Table of minimum direct gap and effective electron mass for crystals that contain germanium

I have now computed minimum direct gap and effective electron mass for 13 crystals that contain germanium with MS2, running VASP, and the results are collected in the following table. For the structures I used geometries previously relaxed with r2SCAN. Unlike the other columns, the mean atomic mass needs no calculation beyond the formula.

```
crystal           minimum direct gap (eV)  mean atomic mass (u)  electron mass (mₑ)
Si5GeN8 (Pm)                         4.67                 23.22                0.43
Li4SiGeS6 (P1)                       3.26                 26.74                1.28
Si3Ge3N8 (P31c)                      3.99                 29.59                0.35
SiGeSn2O8 (I-4)                      2.08                 38.84                0.22
Y2Ge2O7 (C2/m)                       4.39                 39.55                0.44
Mg2GeSnS6 (R3)                       1.71                 43.23                0.21
Zn2SiGeP4 (Pc)                       1.72                 44.42                0.44
Cu4SiGeS6 (P1)                       0.75                 45.60                0.21
Hf2SiGeO8 (I-4)                      5.05                 48.81                1.40
Ge3Sn3N8 (R-3m)                      0.72                 49.01                0.13
ZrHf2GeO8 (C2/m)                     2.69                 54.07                0.62
Ag4SiGeS6 (P1)                       1.19                 60.38                0.20
Sr2Ge (Pnma)                         0.55                 82.62                0.24
```

Broadly, a crystal with a larger minimum direct gap also has a larger effective electron mass in these results. The trend fails for Si5GeN8 and Li4SiGeS6. Si5GeN8 leads in minimum direct gap, 4.67 eV to 3.26 eV, and yet its effective electron mass of 0.43 mₑ is smaller than the 1.28 mₑ of Li4SiGeS6. I find the largest effective electron mass for Hf2SiGeO8, at 1.40 mₑ, and the smallest effective electron mass for Ge3Sn3N8, at 0.13 mₑ. Averaged over the 3 crystals that contain tin, the effective electron mass is 0.19 mₑ. For the rest it is 0.56 mₑ.